The table lists the median optical transition energy, extinction coefficient at 193 nm and band gap of 6 crystals of space group R-3, calculated with TASK in VASP. The crystal structures had been relaxed with r2SCAN before these calculations. Unlike the other columns, the mean atomic mass was derived from the formula rather than calculated.

```
crystal    median optical transition energy (eV)  extinction coefficient at 193 nm  band gap (eV)  mean atomic mass (u)
Mn3MoO6                                     1.49                              0.73          0.536                    36
Mn3TeO6                                    10.35                              0.31          1.426                    39
Mn3WO6                                      6.30                              0.93          1.629                    44
La2ScAlO6                                   9.99                              0.74          5.558                    45
La2AlGaO6                                  10.57                              0.38          5.574                    47
La2AlInO6                                  10.20                              0.57          5.764                    52
```

- The median optical transition energy tended to fall as the extinction coefficient at 193 nm rose.
- One deviation concerned Mn3WO6 and Mn3MoO6. Although Mn3WO6 had the higher extinction coefficient at 193 nm, with 0.93 against 0.73, its median optical transition energy (6.30 eV) was higher than that of Mn3MoO6 (1.49 eV).
- A mean median optical transition energy of 10.25 eV was found for the 3 crystals that contain lanthanum, and one of 6.05 eV for the rest.

The calculations did not show that all of the crystals can be prepared. Some of them exist only on paper.